# Elastic constant C11 and c-axis product of resistivity and mean free path of crystals of space group P-6m2 that contain nitrogen: calculated values

This table gives calculated values of the elastic constant C11 and c-axis product of resistivity and mean free path for 9 crystals of space group P-6m2 that contain nitrogen. The calculations used r2SCAN and were carried out in the unnamed code.

```
crystal	C11 (GPa)	c-axis product of resistivity and mean free path (×10⁻¹⁶ Ω m²)
Ta2NbCN2	608	78.66
TiNb2CN2	526	12.21
VWN2	694	7.13
TiNb2N3	577	115.17
TaVN2	648	19.46
ZrHfN2	523	6.88
ZrTaN2	569	7.80
ZrMoN2	498	29.65
TiTaN2	619	6.73
```

In the present set, the c-axis product of resistivity and mean free path offers no clear indication of the elastic constant C11. Among the crystals in the table, TiNb2N3 has the largest c-axis product of resistivity and mean free path, at 115.17 ×10⁻¹⁶ Ω m², and TiTaN2 has the smallest c-axis product of resistivity and mean free path, at 6.73 ×10⁻¹⁶ Ω m². Among the crystals in the table, 3 contain niobium. Their mean c-axis product of resistivity and mean free path is 68.68 ×10⁻¹⁶ Ω m², compared with 12.94 ×10⁻¹⁶ Ω m² for the remainder.